Point defects in crystals that contain germanium: computed change in volume per atom and distance to the site's neighbours

We look at 10 point defects in crystals that contain germanium in this table. The change in volume per atom and distance to the site's neighbours were calculated with PET-MAD-S 1.6, using UPET.

```
crystal,crystal structure,defect,change in volume (%),mean distance to neighbours (Å)
Si4GeC3,Pmm2,16.7% N,-0.2,1.97
Si12Ge3Sn,Cm,"Al-doped, cell of 48 atoms",0.7,2.44
Si2Ge5Sn,P3m1,"Tl-doped, cell of 32 atoms",0.1,2.59
LiPd2Ge,Heusler,25% Al,-0.5,2.60
ZnCu2GeSe4,I-42m,"In-doped, cell of 32 atoms",2.0,2.63
CaSiGe,R3m,12.5% Sb,1.6,2.64
W3MoSi5Ge3,Cm,16.7% Zn,-0.2,2.65
Si2GeSn,P-4m2,"Bi-doped, +2.4% biaxial strain in the (001) plane, cell of 32 atoms",1.4,2.71
Zr4Co7Ge6,Im-3m,25% Hf,-0.5,2.78
ZrTiSi2Ge2,P2,"Sc-doped, cell of 24 atoms",0.2,2.84
```

The largest distance to the site's neighbours belongs to Sc-doped ZrTiSi2Ge2 (2.84 Å). The smallest distance to the site's neighbours belongs to Si4GeC3 with 16.7% N (1.97 Å). The distance to the site's neighbours and the change in volume per atom do not follow each other in any clear way in this set.